### Calculated distance to the site's neighbours and maximum gap near the Fermi level of point defects in crystals that contain tin

The following values of distance to the site's neighbours and maximum gap near the Fermi level were computed for 12 point defects in crystals that contain tin. All calculations were performed with r2SCAN in the unnamed code.

```
crystal      crystal structure                                                               defect  mean distance to neighbours (Å)  max. gap near the Fermi level (eV)
ScAuSn            half-Heusler                                                              12.5% Y                             2.87                               0.221
BeAg2SnSe4                 I-4                                           Bi-doped, cell of 32 atoms                             2.53                               0.230
Si3Sn                    P-4m2  As-doped, +1.6% biaxial strain in the (001) plane, cell of 32 atoms                             2.50                               0.317
Cu2ZnSnS4                  I-4                                           Hf-doped, cell of 40 atoms                             2.41                               0.390
Sn3TeSe8                     –                                     I-doped, sheet, cell of 36 atoms                             3.14                               0.537
SnS2                     Fd-3m                                            C-doped, cell of 24 atoms                             2.23                               0.575
Sn2Pb4Te5Se               P3m1                                           Ge-doped, cell of 36 atoms                             3.18                               0.835
SnO2                      Pbcn                                                              12.5% F                             2.25                               1.051
SiSn6O8                  F-43m                                           Pb-doped, cell of 30 atoms                             2.23                               1.624
Sr2SnO4                   Cmce                                           Bi-doped, cell of 28 atoms                             2.20                               2.131
Ca2Sn3O8                  C2/m                                           Ta-doped, cell of 26 atoms                             2.01                               3.050
BaSnP2O8                  C2/m                                                             12.5% Si                             1.62                               4.284
```

The largest distance to the site's neighbours in the table is found for Ge-doped Sn2Pb4Te5Se, at 3.18 Å, and the smallest distance to the site's neighbours for BaSnP2O8 with 12.5% Si, at 1.62 Å. The maximum gap near the Fermi level and the distance to the site's neighbours are seen to move in opposite directions in most cases, so that crystals with a larger maximum gap near the Fermi level tend to show a smaller distance to the site's neighbours.

The trend does not hold for Ge-doped Sn2Pb4Te5Se and As-doped Si3Sn: although Ge-doped Sn2Pb4Te5Se has the larger maximum gap near the Fermi level of the two (0.835 eV against 0.317 eV), its distance to the site's neighbours of 3.18 Å is larger than the 2.50 Å of As-doped Si3Sn. Another case of this kind is found when I-doped Sn3TeSe8 is compared with Bi-doped BeAg2SnSe4. The larger maximum gap near the Fermi level belongs to I-doped Sn3TeSe8 (0.537 eV versus 0.230 eV), but a distance to the site's neighbours of 3.14 Å is obtained for it, which is larger than the 2.53 Å of Bi-doped BeAg2SnSe4. The 3 crystals that contain selenium have a mean distance to the site's neighbours of 2.95 Å, whereas the mean for the others is 2.26 Å.